For 16 crystals of space group P3m1, the density of states near the Fermi level, mean nearest-neighbour distance and density were calculated with PBEsol using the unnamed plane-wave code, and the results are gathered in the following table. The column of mean atomic masses stands apart from the rest, as these values follow from the formula rather than from the calculations.

<table>
<tr><th>crystal</th><th>DOS within 0.2 eV of the Fermi level (states/eV per atom)</th><th>mean nearest-neighbour distance (Å)</th><th>mean atomic mass (u)</th><th>density (g/cm³)</th></tr>
<tr><td>NbAlMo</td><td>0.5</td><td>2.712</td><td>71.9</td><td>7.452</td></tr>
<tr><td>Ta2GeSn</td><td>0.5</td><td>2.677</td><td>138.3</td><td>10.460</td></tr>
<tr><td>Mn3PtRu2Sb3</td><td>0.7</td><td>2.587</td><td>103.0</td><td>9.363</td></tr>
<tr><td>GaAgSe2</td><td>0.1</td><td>2.557</td><td>83.9</td><td>6.533</td></tr>
<tr><td>NbVSi</td><td>0.6</td><td>2.469</td><td>57.3</td><td>6.131</td></tr>
<tr><td>TaVMoP3</td><td>0.4</td><td>2.418</td><td>70.1</td><td>8.208</td></tr>
<tr><td>MnFeNi</td><td>1.3</td><td>2.368</td><td>56.5</td><td>9.215</td></tr>
<tr><td>HfTiPC</td><td>0.6</td><td>2.295</td><td>67.3</td><td>8.211</td></tr>
<tr><td>AlIn3PN3</td><td>0.1</td><td>2.115</td><td>55.6</td><td>5.686</td></tr>
<tr><td>RuMo3CN3</td><td>0.6</td><td>2.100</td><td>55.4</td><td>9.275</td></tr>
<tr><td>HfSi4Ge2C3</td><td>0.2</td><td>2.077</td><td>47.2</td><td>5.713</td></tr>
<tr><td>NbVN</td><td>0.5</td><td>2.045</td><td>52.6</td><td>7.341</td></tr>
<tr><td>Ga4PN3</td><td>0.1</td><td>1.995</td><td>44.0</td><td>5.500</td></tr>
<tr><td>RuW3N4</td><td>0.6</td><td>1.990</td><td>88.6</td><td>12.897</td></tr>
<tr><td>Si5GeC4</td><td>0.2</td><td>1.934</td><td>26.1</td><td>3.518</td></tr>
<tr><td>B4PN3</td><td>0.1</td><td>1.607</td><td>14.5</td><td>3.382</td></tr>
</table>

The largest mean nearest-neighbour distance in the table is found for NbAlMo, namely 2.712 Å, and the smallest for B4PN3, namely 1.607 Å. The mean atomic mass and the mean nearest-neighbour distance broadly move together in this set, so that crystals with a higher mean atomic mass mostly show a larger mean nearest-neighbour distance as well. RuW3N4 runs against this tendency: its mean atomic mass of 88.6 u is higher than that of MnFeNi (56.5 u), yet its mean nearest-neighbour distance, 1.990 Å, is smaller than the 2.368 Å found for MnFeNi.

Calculations like these leave open whether all of the crystals can be produced, and a number of them have so far existed only on paper.